Computed mean nearest-neighbour distance, electronic permittivity and static permittivity of crystals of space group C2 that contain phosphorus

Here we look at 8 crystals of space group C2 that contain phosphorus. For each one the table gives mean nearest-neighbour distance, electronic permittivity and static permittivity, calculated with r2SCAN using the unnamed code.

| crystal | mean nearest-neighbour distance (Å) | electronic relative permittivity | static relative permittivity |
|---|---|---|---|
| Zn2Si2AsP3 | 2.295 | 9.84 | 11.6 |
| Al2Ga4As3P3 | 2.390 | 9.42 | 11.5 |
| Al2Ga4P5N | 2.196 | 8.71 | 11.6 |
| Al4GaInAs2P4 | 2.406 | 8.40 | 10.7 |
| Al2Ga4PN5 | 1.969 | 6.00 | 10.5 |
| GaPSe2S2 | 2.152 | 5.74 | 8.5 |
| InPSe2S2 | 2.183 | 5.68 | 9.0 |
| AlPSe2S2 | 2.149 | 5.25 | 7.5 |

Of all the crystals here, Al4GaInAs2P4 has the largest mean nearest-neighbour distance, with 2.406 Å. The smallest mean nearest-neighbour distance is found for Al2Ga4PN5, with 1.969 Å. Sorting the rows by mean nearest-neighbour distance reveals a pattern. Crystals whose mean nearest-neighbour distance is larger tend to have an electronic permittivity that is higher, though not in every case. The tendency does not hold everywhere. Take Al4GaInAs2P4 and Zn2Si2AsP3. The mean nearest-neighbour distance of Al4GaInAs2P4 is 2.406 Å and that of Zn2Si2AsP3 is 2.295 Å, so Al4GaInAs2P4 has the larger mean nearest-neighbour distance. Even so, the electronic permittivity of Al4GaInAs2P4 is lower than that of Zn2Si2AsP3, 8.40 compared with 9.84. InPSe2S2 and Al2Ga4PN5 also go against the tendency. With 2.183 Å, the mean nearest-neighbour distance of InPSe2S2 is larger than the 1.969 Å of Al2Ga4PN5. Its electronic permittivity, however, is lower, at 5.68 compared with 6.00.